For 14 crystals of two elements, we calculated the minimum direct gaps with PBEsol as implemented in Quantum ESPRESSO. The column for mean atomic mass is derived from the formula, not from the calculations.

```
crystal	minimum direct gap (eV)	mean atomic mass (u)
SbSe2 (C2/c)	0.2	93.23
LiI (zinc blende)	4.3	66.92
ZnF2 (P6_222)	4.2	34.46
PtP2 (Pa-3)	1.6	85.68
SnO2 (Pbca)	1.2	50.24
ZnS (NiAs type)	1.8	48.72
BAs (R-3m)	1.9	42.87
MgSe (P4_2/mnm)	2.5	51.64
ZnSe (zinc blende)	1.2	72.18
Si3C (R3)	0.9	24.07
AlP (R-3m)	0.7	28.98
CrSi2 (P6_222)	0.5	36.06
NaO (P6_3/mmc)	1.8	19.49
B6Sb (R-3m)	2.4	26.66
```

The minimum direct gap is largest for LiI and smallest for SbSe2. In this table, the minimum direct gap and the mean atomic mass show no clear relation.